## Electronic permittivity, band gap and mean nearest-neighbour distance for a set of crystals that contain strontium

For 8 crystals that contain strontium, the electronic permittivity, band gap and mean nearest-neighbour distance were calculated with r2SCAN using the unnamed code and are given below.

```
crystal	structure	electronic relative permittivity	band gap (eV)	mean nearest-neighbour distance (Å)
BaSrZrPdO6	F-43m	6.1	1.588	2.176
BaSrCu2S2F2	P4mm	5.0	2.021	2.453
BaSrTe2	R-3m	5.3	2.033	3.414
BaSrTe4O12	Amm2	4.1	2.536	2.004
Ba2Sr2CaO5	Cm	3.7	2.902	2.502
Sr2ZrTiO6	I4/m	4.8	3.109	2.107
Sr3Ta2O8	R-3m	3.3	4.879	1.987
SrF2	P-62m	2.3	7.699	2.493
```

As a rule, crystals whose electronic permittivity is higher have a smaller band gap. One departure is seen for BaSrTe2, whose electronic permittivity of 5.3 is higher than the 5.0 of BaSrCu2S2F2, while its band gap of 2.033 eV is larger than the 2.021 eV of BaSrCu2S2F2. A mean electronic permittivity of 4.8 is found for the 5 crystals that contain barium. The others average 3.5.